# Calculated formation energy, density and volume per atom of crystals that contain nickel

Calculations with PBEsol, carried out in VASP, provide the formation energy, density and volume per atom of the 11 crystals that contain nickel listed below. The mean atomic mass is not a calculated result. It follows directly from the chemical formula.

| crystal | structure | formation energy (eV/atom) | mean atomic mass (u) | density (g/cm³) | volume per atom (Å³) |
|---|---|---|---|---|---|
| Ni8Si7Ge | Pm | -0.56 | 46 | 6.4 | 11.98 |
| Ni4Si3Ge | Cmc2_1 | -0.53 | 49 | 6.7 | 12.14 |
| SrTiNi2P2 | R3m | -0.78 | 52 | 5.2 | 16.75 |
| Fe2CoNi2 | P4/m | -0.03 | 58 | 8.9 | 10.70 |
| CoNi2Ge6 | I4/mmm | -0.23 | 68 | 7.6 | 14.89 |
| Ni2PtSi2Ge | Pmm2 | -0.43 | 74 | 9.4 | 12.94 |
| Ni4Re | I4/m | -0.08 | 84 | 12.6 | 11.07 |
| Ni3Pb2O2 | R-3m | -0.44 | 89 | 9.4 | 15.66 |
| CoNi3Cu2Sn6 | P-3m1 | -0.20 | 90 | 8.7 | 17.16 |
| CoNi2AuSn4 | P2/m | -0.24 | 106 | 9.8 | 17.92 |
| NiPtRh6 | P-6m2 | 0.06 | 109 | 13.4 | 13.46 |

At 0.06 eV/atom, the formation energy of NiPtRh6 is the highest in this set. That of SrTiNi2P2, at -0.78 eV/atom, is the lowest. As a rule, though not without exceptions, the crystals with the higher density are also those with the higher formation energy.

The tendency is not followed by Ni3Pb2O2 and CoNi2Ge6. Here Ni3Pb2O2 has the higher density, 9.4 g/cm³ compared with 7.6 g/cm³, while its formation energy of -0.44 eV/atom is lower than the value of -0.23 eV/atom for CoNi2Ge6. Separating the 3 crystals that contain silicon from the rest gives mean formation energies of -0.51 eV/atom and -0.24 eV/atom, respectively.

Calculations of this kind do not establish whether all of these crystals can be made, and some of them exist only on paper.